Each row of the table is one of 12 crystals that contain cobalt, with its Young's modulus and formation energy as obtained from PET-OMat-S calculations in UPET.

| crystal | structure | Young's modulus (GPa) | formation energy (eV/atom) |
|---|---|---|---|
| Co4NiSi10 | I4/m | 165.86 | -0.45 |
| TiMnCo2 | Heusler | 216.59 | -0.30 |
| CoPdGe | P4/nmm | 127.61 | -0.32 |
| FeCoB2 | Pmma | 358.80 | -0.36 |
| CoCuAg | P3m1 | 119.48 | 0.28 |
| GaCo4Ge3 | Pmc2_1 | 179.03 | -0.21 |
| CoPt3SiGe3 | Pm | 155.82 | -0.46 |
| CoNiCu | P3m1 | 198.57 | 0.05 |
| FeCo8Se3S5 | I4mm | 119.32 | -0.33 |
| YCoAgB2 | I-4m2 | 192.89 | -0.08 |
| CoNi2PdB4 | Pm | 245.12 | -0.17 |
| TiNbAl2Co4 | P-4m2 | 94.73 | -0.30 |

For these crystals, the Young's modulus does not follow the formation energy in any clear way. At 358.80 GPa, the Young's modulus of FeCoB2 is the highest in this set, while TiNbAl2Co4 has the lowest Young's modulus, 94.73 GPa. Among the crystals, 3 contain boron. Their mean Young's modulus is 265.60 GPa, compared with 153.00 GPa for the remaining ones.

Whether each of these crystals can be made is not something these calculations show, and some exist only on paper.